We calculated the formation energy and volume per atom of 10 crystals of space group I-43d with PBE. The calculations were run in VASP. The results are in the table. The mean atomic mass is not a calculated result. It follows from the formula.

```
crystal    mean atomic mass (u)  formation energy (eV/atom)  volume per atom (Å³)
Tm3Co3Bi4                   152                      -0.313                  22.5
Tm3Ni3Pb4                   151                      -0.300                  22.3
Nd3Ni3Bi4                   144                      -0.587                  24.0
Pr3Ni3Bi4                   143                      -0.586                  24.3
La3Ni3Bi4                   143                      -0.647                  24.8
Er3Ni3Sb4                   116                      -0.786                  21.0
Tb3Ni3Ge4                    94                      -0.604                  18.7
Y3Co3As4                     74                      -0.751                  18.5
Sn3N4                        59                       0.345                  15.3
In4Si3O12                    39                      -1.979                  12.9
```

In the table, the volume per atom ranges from 12.9 Å³ for In4Si3O12 to 24.8 Å³ for La3Ni3Bi4. So La3Ni3Bi4 has the largest volume per atom and In4Si3O12 the smallest volume per atom. There is a trend in the table. Crystals with a higher mean atomic mass tend to have a larger volume per atom. Tm3Co3Bi4 does not fit the trend when compared with La3Ni3Bi4. It has the higher mean atomic mass of the two (152 u and 143 u). However, its volume per atom is smaller (22.5 Å³ and 24.8 Å³). One more exception is Tm3Ni3Pb4 compared with Pr3Ni3Bi4. Its mean atomic mass is higher, 151 u against 143 u. Its volume per atom is smaller, 22.3 Å³ against 24.3 Å³. Taking only the 4 crystals that contain bismuth, the mean volume per atom is 23.9 Å³. Taking all the others, it is 18.1 Å³.